## Point defects in crystals that contain molybdenum compared by density of states near the Fermi level, maximum shift of a host atom and outward shift of the neighbours

This table covers 13 point defects in crystals that contain molybdenum. Its columns hold the density of states near the Fermi level, maximum shift of a host atom and outward shift of the neighbours, which we obtain from PBE calculations in the unnamed plane-wave code.

```
crystal      crystal structure                                                            defect  DOS within 0.4 eV of the Fermi level (states/eV per atom)  max. shift of a host atom (Å)  mean outward shift of neighbours (Å)
TiNbMo2                   C2/m                                      Mo vacancy, cell of 31 atoms                                                      1.098                          0.132                                 -0.02
V2Mo8Si3Ge3                 C2                        Mo vacancy (9-fold site), cell of 31 atoms                                                      0.686                          0.246                                 -0.06
HfMoN2                   P-6m2                                      Mo vacancy, cell of 35 atoms                                                      0.474                          0.152                                  0.13
W6MoN7                      Cm                         N vacancy (site 5 of 7), cell of 41 atoms                                                      0.456                          0.111                                 -0.04
MoP                    WC type                                      Mo vacancy, cell of 35 atoms                                                      0.416                          0.054                                 -0.04
W3Mo5N8                     Cm                  W-on-Mo antisite (site 3 of 3), cell of 32 atoms                                                      0.400                          0.021                                 -0.01
MoSiGe                  Pmn2_1                       Ge vacancy (10-fold site), cell of 23 atoms                                                      0.396                          0.075                                  0.00
CrMoCN                    Pmm2                                      Cr vacancy, cell of 31 atoms                                                      0.360                          0.116                                  0.08
NbMoN2                    P3m1                 Mo-on-Nb antisite (site 2 of 2), cell of 32 atoms                                                      0.335                          0.071                                 -0.02
MoC                    WC type                                      Mo vacancy, cell of 35 atoms                                                      0.314                          0.126                                  0.11
WMoSi3Ge                  Amm2                                W-on-Ge antisite, cell of 36 atoms                                                      0.266                          0.044                                  0.00
Al5Mo                     R-3c             Al vacancy (next to 10 Al and 2 Mo), cell of 47 atoms                                                      0.217                          0.231                                 -0.08
WMoSi2Ge2                   Cm  Ge-on-Si antisite (next to 5 Ge, 2 Mo and 3 W), cell of 36 atoms                                                      0.199                          0.029                                  0.02
```

We find the largest outward shift of the neighbours for the Mo vacancy in HfMoN2, at 0.13 Å, and the smallest outward shift of the neighbours for the Al vacancy in Al5Mo, at -0.08 Å. We see no clear link between the outward shift of the neighbours and the density of states near the Fermi level here.